# Crystals that contain nitrogen, computed band gaps

The table below lists the band gaps of 10 crystals that contain nitrogen, calculated with r2SCAN+rVV10 in the unnamed plane-wave code. Prior to these calculations, all structures had been relaxed using rVV10. Unlike the other columns, the mean atomic mass is not obtained from the calculations but from the composition.

```
crystal  structure  mean atomic mass (u)  band gap (eV)
ScB2N3        C2/m                 18.10          0.000
B3SbN4        Imm2                 26.28          0.000
InB2N3        C2/m                 29.74          0.301
ScB2N3        Amm2                 18.10          0.540
AlB3N4         R3m                 14.43          0.644
AlBN2           Cm                 16.45          1.265
AlB2N3        Amm2                 15.10          2.909
AlBN2         Amm2                 16.45          3.060
AlB2N3        C2/m                 15.10          3.274
AlB3N4        Imm2                 14.43          3.479
```

In most cases, a crystal with a larger band gap has a lower mean atomic mass. Comparing AlBN2 (Amm2) with AlB3N4 (R3m) gives a counterexample. The band gap is larger for AlBN2 (Amm2) (3.060 eV against 0.644 eV), while the mean atomic mass is higher (16.45 u against 14.43 u).